**Point defects in crystals that contain silicon: maximum shift of a host atom, defect formation energy and density of states near the Fermi level**

Calculations with LDA in VASP gave the maximum shift of a host atom, defect formation energy and density of states near the Fermi level shown here for 12 point defects in crystals that contain silicon.

| crystal | crystal structure | defect | max. shift of a host atom (Å) | defect formation energy (eV) | DOS within 0.4 eV of the Fermi level (states/eV per atom) |
|---|---|---|---|---|---|
| Si3Ge2C | P3m1 | Ge-on-Si antisite (next to 3 C and 1 Ge), cell of 24 atoms | 0.17 | 0.04 | 0.134 |
| Mg2PtSi | P6_3/mmc | Pt-on-Si antisite, cell of 32 atoms | 0.21 | 0.03 | 0.207 |
| Pt6SiGe2 | P-62m | Si-on-Pt antisite (11-fold site), cell of 27 atoms | 1.15 | 0.89 | 0.235 |
| Co3NiSi8 | I4/mmm | Co vacancy (site 1 of 2), cell of 23 atoms | 0.08 | 2.90 | 0.246 |
| SiGe2Pb | P3m1 | Pb vacancy (next to 4 Ge), cell of 31 atoms | 0.80 | 0.56 | 0.287 |
| Co2NiSi6 | P-3m1 | Si vacancy (next to 4 Co), cell of 35 atoms | 0.10 | 2.82 | 0.294 |
| NbSiC2 | P6_3mc | C-on-Si antisite, cell of 32 atoms | 0.37 | 4.05 | 0.345 |
| HfTi2WSi8 | Pm | Hf-on-Ti antisite (site 2 of 2), cell of 24 atoms | 0.17 | 0.27 | 0.388 |
| TiPd2PtSi4 | Pm | Si-on-Pt antisite, cell of 32 atoms | 0.36 | 2.43 | 0.418 |
| Mo3Si | Pm-3n | N interstitial, cell of 33 atoms | 0.40 | 1.71 | 0.490 |
| HfTiW2Si4 | Pmm2 | Ti-on-W antisite (site 1 of 2), cell of 32 atoms | 0.03 | -0.87 | 0.529 |
| Hf2Si | I4/mcm | Hf vacancy, cell of 23 atoms | 0.16 | 3.40 | 0.668 |

The Ti-on-W antisite in HfTiW2Si4 has the smallest maximum shift of a host atom in the table, at 0.03 Å. The largest maximum shift of a host atom, 1.15 Å, is found for the Si-on-Pt antisite in Pt6SiGe2. Sorting the entries by density of states near the Fermi level does not bring the maximum shift of a host atom into any clear order.